# Crystals that contain tantalum: volume per atom and maximum atomic spin moment

The table below lists the volume per atom and maximum atomic spin moment of 12 crystals that contain tantalum, calculated with r2SCAN in VASP.

| crystal | structure | volume per atom (Å³) | max. spin moment of an atom (μB) |
|---|---|---|---|
| TaNb2Cr3N6 | P31m | 11.94 | 2.2 |
| TaVO4 | P-4m2 | 9.98 | 1.9 |
| Ta2CuO6 | P-42_1m | 11.47 | 0.7 |
| Ta6VSiC4 | P-6m2 | 13.10 | 1.9 |
| TaCrWN3 | P3m1 | 10.15 | 2.1 |
| Hf2TiTaO8 | P2 | 13.24 | 0.8 |
| TaFePb2O6 | Fm-3m | 12.82 | 4.1 |
| TiTaO4 | I4_1md | 11.38 | 0.8 |
| TiTaV2O8 | Pm | 10.64 | 1.5 |
| HfTi2TaO8 | C2/m | 11.39 | 0.4 |
| TaNb2VO8 | Cmm2 | 11.57 | 2.3 |
| TaVO4 | Pmmm | 11.12 | 1.8 |

The largest maximum atomic spin moment in the table belonged to TaFePb2O6, at 4.1 μB, and the smallest to HfTi2TaO8, at 0.4 μB. The maximum atomic spin moment did not follow the volume per atom in any evident way. Of the entries, 4 contain titanium. Their mean maximum atomic spin moment was 0.9 μB, against 2.1 μB for the others.